Calculations with PBE in GPAW gave the band gaps of 13 crystals of space group R3, which the table reports. The structures used here come from a prior relaxation with PBEsol. The mean atomic mass is taken from the formula, not calculated.

| crystal | band gap (eV) | mean atomic mass (u) |
|---|---|---|
| Al3GaO6 | 4.9 | 25 |
| YSc2AlO6 | 4.5 | 30 |
| Zr3Si3N8 | 2.5 | 34 |
| Ti2MnSnO6 | 1.2 | 37 |
| ZrZn2GeO6 | 3.2 | 39 |
| Sc2Ga3In3O12 | 2.6 | 42 |
| FeCo3Si4 | 0.0 | 43 |
| Ge3Sn3N8 | 0.7 | 49 |
| AlGa4InP6 | 1.4 | 51 |
| Zn2GePbO6 | 0.4 | 51 |
| LaFeBi2O6 | 1.1 | 71 |
| AlGa3Se6 | 0.0 | 71 |
| Zr3TeSe3S2 | 0.2 | 78 |

Crystals with a larger band gap tend to have a lower mean atomic mass. The tendency does not hold for LaFeBi2O6 compared with FeCo3Si4. Although the band gap of LaFeBi2O6 is larger, at 1.1 eV against 0.0 eV, its mean atomic mass of 71 u is higher than the 43 u of FeCo3Si4. For the 7 crystals that contain oxygen, the mean band gap is 2.6 eV. The remaining entries average 0.8 eV. Whether each of these crystals can be made is not settled by such calculations, and some of them exist only on paper.